**Films with (11-20) faces that contain selenium, with computed mean nearest-neighbour distance, electron affinity and minimum direct gap**

The table below lists the mean nearest-neighbour distance, electron affinity and minimum direct gap of 8 films with (11-20) faces that contain selenium, as calculated with PBE in VASP.

| crystal | crystal structure | film | mean nearest-neighbour distance (Å) | electron affinity (eV) | minimum direct gap (eV) |
|---|---|---|---|---|---|
| SrSnSe2(11-20) | R-3m | 8.8 Å | 2.85 | 2.5 | 1.57 |
| Hg2TeSe(11-20) | P3m1 | 9.1 Å | 2.70 | 4.6 | 0.73 |
| Cd3TeSe2(11-20) | P3m1 | 6.7 Å | 2.67 | 4.1 | 1.42 |
| Cd3TeSeS(11-20) | P3m1 | 6.6 Å | 2.61 | 4.1 | 1.49 |
| Cd2SeS(11-20) | P3m1 | 6.4 Å | 2.55 | 4.1 | 1.83 |
| Mg4CdSe5(11-20) | R3m | 4.3 Å | 2.52 | 3.5 | 2.76 |
| Zn2TeSe(11-20) | P3m1 | 6.3 Å | 2.48 | 3.6 | 2.05 |
| Zn2SeS(11-20) | R3m | 4.0 Å | 2.31 | 3.4 | 2.62 |

A tendency can be seen in the table: where the electron affinity is larger, the minimum direct gap is usually smaller. Exceptions do occur. For Mg4CdSe5(11-20), an electron affinity of 3.5 eV is found together with a minimum direct gap of 2.76 eV, and for SrSnSe2(11-20), an electron affinity of 2.5 eV together with a minimum direct gap of 1.57 eV. Thus Mg4CdSe5(11-20) has the larger electron affinity, but its minimum direct gap is larger. Of the crystals listed, Hg2TeSe(11-20) has the largest electron affinity (4.6 eV), while SrSnSe2(11-20) has the smallest electron affinity (2.5 eV).